Table: formation energy, mean nearest-neighbour distance and density of crystals that contain silicon

I've put the formation energy, mean nearest-neighbour distance and density of 19 crystals that contain silicon into the table below. The figures come from PET-OMat-S calculations run in UPET 0.3.1.

\begin{tabular}{lrrr}
\hline
crystal & formation energy (eV/atom) & mean nearest-neighbour distance (Å) & density (g/cm³) \\
\hline
Zr2HfWSi4 (Pm) & -0.64 & 2.57 & 8.22 \\
Ni3IrSi4 (Pm) & -0.53 & 2.32 & 7.77 \\
Ni7IrSi6Ge2 (Pm) & -0.45 & 2.32 & 7.41 \\
CoSi2 (fluorite) & -0.44 & 2.32 & 4.97 \\
ZrSi2 (I4/mmm) & -0.40 & 2.68 & 4.94 \\
Ni4SiGe (P-6m2) & -0.38 & 2.35 & 8.15 \\
Ti2Ta2Si3Ge (Pm) & -0.35 & 2.67 & 8.05 \\
Zn2CdCo6Si3 (Cmmm) & -0.30 & 2.41 & 7.98 \\
HfSi2C3 (P6\_3mc) & -0.07 & 1.94 & 6.06 \\
Co4SiGe (R-3m) & -0.06 & 2.29 & 7.27 \\
K2PtSi2 (P-3m1) & -0.04 & 2.67 & 2.88 \\
Si7Ge (P3m1) & 0.02 & 2.37 & 2.69 \\
Si3Ge12Sn (Pm) & 0.04 & 2.47 & 4.67 \\
Si8Ge7C (F-43m) & 0.15 & 2.27 & 3.83 \\
ZrSi2 (fluorite) & 0.21 & 2.72 & 3.96 \\
HfSi5Ge3C3 (Pm) & 0.24 & 2.07 & 5.08 \\
SiC11 (Cm) & 0.29 & 1.57 & 3.41 \\
Si3Sb4 (P6\_3/m) & 0.39 & 2.66 & 4.11 \\
Si5Ge4C5 (Cm) & 0.46 & 1.92 & 4.21 \\
\hline
\end{tabular}

There is a general tendency for the density to be lower where the formation energy is higher. The trend breaks down for Si5Ge4C5 and Si7Ge. Although Si5Ge4C5 has the higher formation energy of the two (0.46 eV/atom and 0.02 eV/atom), its density is higher than that of Si7Ge (4.21 g/cm³ and 2.69 g/cm³). The formation energy ranges from -0.64 eV/atom for Zr2HfWSi4 up to 0.46 eV/atom for Si5Ge4C5. Split the table into the 5 crystals that contain carbon and the rest, and the mean formation energy is 0.21 eV/atom in the first group and -0.21 eV/atom in the second.